Transverse speed of sound, density and volume per atom of crystals that contain titanium: calculated values

We consider 8 crystals that contain titanium. For each of them, transverse speed of sound, density and volume per atom were calculated with PET-OMat-S, using UPET. Calculations of this kind do not tell us whether all of these crystals can be made. Some of them exist only on paper.

```
crystal,transverse speed of sound (km/s),density (g/cm³),volume per atom (Å³)
Hf3Ti2WN6 (Pm),3.394,11.5,10.775
ZrHfTiN3 (C2/m),3.896,8.9,11.195
HfTi2N3 (P-3m1),4.175,8.4,10.361
TiCu4Mo (F-43m),2.579,8.3,13.321
TiAlAg2 (Cmcm),2.395,7.1,16.924
TiNbSiGe (Cm),3.004,6.2,16.192
Ti3Mo (Fm-3m),0.634,6.1,16.417
Ti2CoRuSi8 (P2/m),3.809,4.4,15.225
```

- Of all the crystals, HfTi2N3 has the highest transverse speed of sound, with 4.175 km/s. At the other end stands Ti3Mo, with 0.634 km/s.
- A tendency appears when we sort by the transverse speed of sound. As the transverse speed of sound becomes higher, the volume per atom mostly becomes smaller.
- An example against the trend is ZrHfTiN3 compared with Hf3Ti2WN6. With 3.896 km/s against 3.394 km/s, ZrHfTiN3 has the higher transverse speed of sound. Its volume per atom, however, is larger: 11.195 Å³ against 10.775 Å³.
- Some crystals here contain hafnium, namely 3 of them. Their transverse speed of sound averages 3.822 km/s. The rest average 2.484 km/s.